## Crystals that contain iridium: calculated volume per atom and density of states near the Fermi level

For 15 crystals that contain iridium, the volume per atom and density of states near the Fermi level were determined by calculation. The method was r2SCAN and the code was GPAW 26.7.0. The mean atomic mass listed in the table is obtained from the composition alone and not from the calculations.

\begin{tabular}{lrrr}
\hline
crystal & volume per atom (Å³) & DOS within 0.2 eV of the Fermi level (states/eV per atom) & mean atomic mass (u) \\
\hline
IrRuO4 (Cmmm) & 10.4 & 0.4 & 60 \\
TaCo2Ir (P4/mmm) & 12.9 & 0.6 & 123 \\
NiIr2 (CdI2 type) & 13.2 & 1.2 & 148 \\
V7Ir (I4/mmm) & 13.4 & 0.9 & 69 \\
Al3Cu2Ir (Fmm2) & 13.8 & 0.3 & 67 \\
RhIr (Pmmm) & 14.1 & 1.1 & 148 \\
PdIr5 (P-3m1) & 14.4 & 1.0 & 178 \\
GaIr (R-3m) & 14.4 & 0.6 & 131 \\
Ir7W (Fm-3m) & 14.4 & 0.6 & 191 \\
Ti3IrSi4 (Pm) & 14.4 & 0.5 & 56 \\
IrRe3 (I4/mmm) & 14.5 & 0.7 & 188 \\
PtIrWMo (Pmm2) & 15.0 & 0.5 & 167 \\
ScIr3 (Cu3Au type) & 15.1 & 1.0 & 155 \\
Al4CuIr (P4/mmm) & 16.4 & 0.4 & 61 \\
BaIr2P2 (I4/mmm) & 20.1 & 0.5 & 117 \\
\hline
\end{tabular}

Of the crystals considered, BaIr2P2 has the largest volume per atom, at 20.1 Å³, whereas IrRuO4 has the smallest, at 10.4 Å³. Within this set, the mean atomic mass shows no evident dependence on the volume per atom. The volume per atom of NiIr2 (13.2 Å³) is very close to that of V7Ir (13.4 Å³), whereas their mean atomic masses are distinctly different, at 148 u and 69 u respectively.